The table below gives the maximum gap near the Fermi level and maximum atomic spin moment of 7 point defects in crystals that contain aluminium, calculated with PBE+D3(BJ) in CP2K. The geometries used here are not relaxed with the same method as the properties. They come from an earlier relaxation with r2SCAN.

| crystal | crystal structure | defect | max. gap near the Fermi level (eV) | max. spin moment of an atom (μB) |
|---|---|---|---|---|
| LuAl3O6 | R3 | Hg-doped, cell of 40 atoms | 3.62 | 0.1 |
| Al2GaInN4 | I-4 | Ga vacancy, cell of 39 atoms | 1.31 | 0.7 |
| AlN | zinc blende | Ge-doped, cell of 32 atoms | 1.52 | 0.5 |
| AlInO3 | P6_3/mmc | P-doped, cell of 30 atoms | 1.25 | 0.6 |
| LuAl2GaO6 | R3 | Al vacancy (site 2 of 2), cell of 39 atoms | 3.69 | 0.5 |
| MgAlInO4 | Imma | Mg vacancy, cell of 27 atoms | 2.07 | 0.5 |
| AlBN2 | Pmc2_1 | Pb-doped, cell of 32 atoms | 2.01 | 0.3 |

- Of the crystals listed, the Al vacancy in LuAl2GaO6 has the largest maximum gap near the Fermi level, at 3.69 eV, and P-doped AlInO3 the smallest maximum gap near the Fermi level, at 1.25 eV.
- The maximum gap near the Fermi level and the maximum atomic spin moment broadly move in opposite directions: entries whose maximum gap near the Fermi level is larger mostly have a maximum atomic spin moment that is smaller.
- One departure from the trend involves the Al vacancy in LuAl2GaO6 and Pb-doped AlBN2. The maximum gap near the Fermi level is 3.69 eV for the Al vacancy in LuAl2GaO6 and 2.01 eV for Pb-doped AlBN2, whereas the maximum atomic spin moment is 0.5 μB and 0.3 μB respectively, so the maximum atomic spin moment of the Al vacancy in LuAl2GaO6 is larger despite its larger maximum gap near the Fermi level.
- If the table is divided according to whether the crystals contain indium, the 3 that do have a mean maximum gap near the Fermi level of 1.54 eV and the rest 2.71 eV.